Listed below are the outward shift of the neighbours, maximum shift of a host atom and defect formation energy of 10 point defects in crystals that contain gallium, as calculated using PET-OMat-S and the UPET code.

\begin{tabular}{lrrrrr}
\hline
crystal & crystal structure & defect & mean outward shift of neighbours (Å) & max. shift of a host atom (Å) & defect formation energy (eV) \\
\hline
GaInAs2 & Cm & As vacancy (site 3 of 6), cell of 23 atoms & -0.014 & 0.513 & 2.235 \\
Ga5InSb4As2 & P3m1 & As vacancy (next to 1 Ga and 3 In), cell of 35 atoms & -0.381 & 0.496 & 2.169 \\
Al3Ga2Sb4P & R3m & Sb-on-Al antisite (next to 3 P and 1 Sb), cell of 30 atoms & 0.235 & 0.314 & 1.064 \\
GaMo4S8 & F-43m & Ga-on-S antisite (4-fold site), cell of 26 atoms & 0.098 & 0.195 & 3.086 \\
Al3Ga2Sb2As3 & R3m & Al-on-Sb antisite (next to 4 Ga), cell of 30 atoms & -0.128 & 0.162 & 1.239 \\
Ga4Sb3As & P3m1 & As-on-Sb antisite (site 1 of 3), cell of 32 atoms & -0.119 & 0.159 & -0.286 \\
Ga2In2As3P & Fmm2 & Ga-on-In antisite, −1\% biaxial strain in the (010) plane, cell of 32 atoms & -0.135 & 0.142 & -0.373 \\
YScGaN3 & P3m1 & Y-on-Ga antisite, cell of 24 atoms & 0.082 & 0.099 & -2.701 \\
Ga2In2SbAs3 & Pm & Ga-on-As antisite (site 3 of 3), cell of 32 atoms & -0.043 & 0.083 & 1.329 \\
GaAlN2 & P3m1 & Al-on-Ga antisite, cell of 36 atoms & -0.053 & 0.061 & -1.918 \\
\hline
\end{tabular}

- The defect formation energy is highest for the Ga-on-S antisite in GaMo4S8 (3.086 eV) and lowest for the Y-on-Ga antisite in YScGaN3 (−2.701 eV).
- In general, a higher defect formation energy is accompanied by a larger maximum shift of a host atom.
- Not all crystals follow this pattern. The defect formation energy is higher for the Ga-on-As antisite in Ga2In2SbAs3 (1.329 eV) than for the As-on-Sb antisite in Ga4Sb3As (−0.286 eV), whereas the maximum shift of a host atom of the Ga-on-As antisite in Ga2In2SbAs3 (0.083 Å) is smaller than that of the As-on-Sb antisite in Ga4Sb3As (0.159 Å).

All defects are neutral, and their energies refer to the exchange of atoms with the pure elements.